## The minimum direct gap and surface energy of films with (010) faces

For 14 films with (010) faces, the minimum direct gap and surface energy were calculated with PBE using VASP 6.6.1, and the results are collected in the table below.

| crystal | crystal structure | film | minimum direct gap (eV) | surface energy (J/m²) |
|---|---|---|---|---|
| Al2GaInN4(010) | Cm | 4.9 Å | 0.97 | 1.7 |
| ScAl2GaN4(010) | Cm | 6.5 Å | 2.36 | 1.6 |
| Lu2Sc3N5(010) | Immm | 6.9 Å | 0.22 | 1.2 |
| MgZn3O4(010) | Cm | 6.6 Å | 1.79 | 1.0 |
| LaTaO4(010) | Cmc2_1 | 22.5 Å | 3.47 | 0.7 |
| TiSiO4(010) | Cmmm | 6.4 Å | 1.46 | 0.7 |
| YTaO4(010) | P2/c | 11.1 Å | 4.19 | 0.6 |
| Ga2In3As5(010) | Cm | 8.5 Å | 0.89 | 0.5 |
| In3SbAsP(010) | Imm2 | 6.6 Å | 0.59 | 0.5 |
| Pb2O3(010) | P2_1/c | 5.8 Å | 1.25 | 0.4 |
| ScInS3(010) | Cm | 7.6 Å | 1.51 | 0.4 |
| Sc2Se3(010) | Pnma | 7.6 Å | 1.55 | 0.3 |
| Pb5SeS4(010) | C2/m | 8.6 Å | 1.45 | 0.2 |
| CdHg4TeSe4(010) | Imm2 | 9.0 Å | 0.57 | 0.1 |

For the crystals considered here, the surface energy and the minimum direct gap vary largely independently of each other. The highest surface energy in the table belongs to Al2GaInN4(010), at 1.7 J/m², while the lowest is that of CdHg4TeSe4(010), at 0.1 J/m².